Calculated minimum direct gaps for crystals of space group R-3c

The table below gives the minimum direct gaps of 7 crystals of space group R-3c, calculated with r2SCAN in VASP. Structural relaxation was carried out separately, with PBE, before the present calculations were run. Of the quantities tabulated, only the mean atomic mass is obtained from the formula rather than calculated.

| crystal | minimum direct gap (eV) | mean atomic mass (u) |
|---|---|---|
| YCrO3 | 2.554 | 37.78 |
| LiNbO3 | 2.883 | 29.57 |
| InBO3 | 3.751 | 34.73 |
| YScO3 | 3.926 | 36.37 |
| GaBO3 | 4.528 | 25.71 |
| Sc2O3 | 4.831 | 27.58 |
| AlBO3 | 6.854 | 17.16 |

At 6.854 eV, the minimum direct gap of AlBO3 exceeds that of every other entry, and at 2.554 eV, the minimum direct gap of YCrO3 is below all the rest. There is a general tendency for the mean atomic mass to be lower where the minimum direct gap is larger, although the pattern is not strict. YScO3 and LiNbO3 illustrate an exception: the minimum direct gap of YScO3 (3.926 eV) is larger than that of LiNbO3 (2.883 eV), but the mean atomic mass of YScO3 (36.37 u) is higher than that of LiNbO3 (29.57 u). Among the crystals that contain boron, 3 in all, the mean minimum direct gap comes to 5.044 eV, whereas the other entries give a mean of 3.549 eV. Moving down the group within the series AlBO3 6.854 eV, GaBO3 4.528 eV, InBO3 3.751 eV, the minimum direct gap goes down each time.